This table contains calculated change in volume per atom, gap between filled and empty levels and distance to the site's neighbours for 7 point defects in crystals that contain oxygen. Method: r2SCAN. Code: unnamed code.

| crystal | crystal structure | defect | change in volume (%) | gap between filled and empty levels (eV) | mean distance to neighbours (Å) |
|---|---|---|---|---|---|
| CaWO4 | I4_1/a | 25% Mg | -4.13 | 4.338 | 2.3407 |
| BaZnSO | Cmcm | La-doped, cell of 32 atoms | -1.46 | 0.000 | 2.5503 |
| SrHfO3 | Pnma | Zr-doped, cell of 40 atoms | 0.22 | 4.696 | 2.0958 |
| BaGeB2O6 | R-3 | 12.5% Al | 2.17 | 4.676 | 1.7551 |
| Li2SiO3 | Cmc2_1 | Zn-doped, cell of 36 atoms | 3.49 | 0.000 | 2.1784 |
| MgBi2O6 | P4_2/mnm | Cl-doped, cell of 36 atoms | 4.32 | 0.000 | 2.4806 |
| CdSnO3 | Pnma | 8.33% Se | 7.82 | 0.694 | 2.5123 |

The table shows a broad inverse relation between distance to the site's neighbours and gap between filled and empty levels: a larger distance to the site's neighbours usually accompanies a smaller gap between filled and empty levels. The trend does not hold for CdSnO3 with 8.33% Se relative to Zn-doped Li2SiO3: distance to the site's neighbours 2.5123 Å against 2.1784 Å, gap between filled and empty levels 0.694 eV against 0.000 eV. The crystal with the larger distance to the site's neighbours thus has the larger gap between filled and empty levels.